# Table of maximum gap near the Fermi level and maximum shift of a host atom for point defects in crystals that contain germanium

For each of 19 point defects in crystals that contain germanium, the maximum gap near the Fermi level and maximum shift of a host atom were calculated with PBEsol in VASP 6.6.1 and entered in the table below.

| crystal | crystal structure | defect | max. gap near the Fermi level (eV) | max. shift of a host atom (Å) |
|---|---|---|---|---|
| Hf2GeSnO8 | Pmmm | Hf vacancy (site 2 of 3), cell of 23 atoms | 2.073 | 0.2 |
| Ge2Sb4Te5Se3 | – | Sb vacancy (site 2 of 4), sheet, cell of 27 atoms | 0.487 | 0.5 |
| Si2GeO6 | C2 | H interstitial, cell of 37 atoms | 2.655 | 0.6 |
| Ti2Pt2SiGe | R3m | Ti vacancy (site 1 of 2), cell of 23 atoms | 0.494 | 0.0 |
| Si3GeO8 | C2/m | O vacancy (site 3 of 3), cell of 35 atoms | 3.875 | 0.6 |
| Mg4SiGeO8 | P3m1 | Si-on-Mg antisite (site 2 of 2), cell of 28 atoms | 1.837 | 0.1 |
| SiGe2SnO8 | C2/m | O interstitial, cell of 37 atoms | 2.077 | 1.0 |
| SiGeN2O | Cm | Si vacancy, −2.25% biaxial strain in the (100) plane, cell of 29 atoms | 2.610 | 0.5 |
| MgGeO3 | C2/m | Ge-on-Mg antisite, cell of 30 atoms | 1.251 | 0.2 |
| GeSnTeSe | R3m | Ge-on-Te antisite, cell of 28 atoms | 0.258 | 0.3 |
| MgZnGe2O6 | R3 | Zn vacancy, cell of 39 atoms | 3.136 | 0.1 |
| Hf4Si2GeSnO16 | P-4m2 | O vacancy (site 2 of 4), cell of 23 atoms | 2.182 | 0.5 |
| Si3Ge2SnN8 | Pm | N vacancy (site 5 of 8), cell of 27 atoms | 0.750 | 0.1 |
| Hf2SiGeO8 | I-4 | O vacancy (next to 1 Si), cell of 23 atoms | 2.437 | 0.2 |
| MgGeN2 | P3m1 | Li interstitial, −2.25% biaxial strain in the (0001) plane, cell of 37 atoms | 0.481 | 0.2 |
| GeO2 | P3_121 | H interstitial, cell of 28 atoms | 2.971 | 0.4 |
| GeSiC2 | R3m | C interstitial, cell of 29 atoms | 0.891 | 0.7 |
| Si2GeN4 | Pm | N vacancy (site 4 of 8), cell of 27 atoms | 0.938 | 0.2 |
| SiGeO4 | Pc | Si-on-Ge antisite, cell of 24 atoms | 4.603 | 0.2 |

Between maximum gap near the Fermi level and maximum shift of a host atom the table reveals no consistent trend. The Hf vacancy in Hf2GeSnO8 and the O interstitial in SiGe2SnO8 are close in maximum gap near the Fermi level, at 2.073 eV and 2.077 eV, yet distinctly apart in maximum shift of a host atom, at 0.2 Å and 1.0 Å.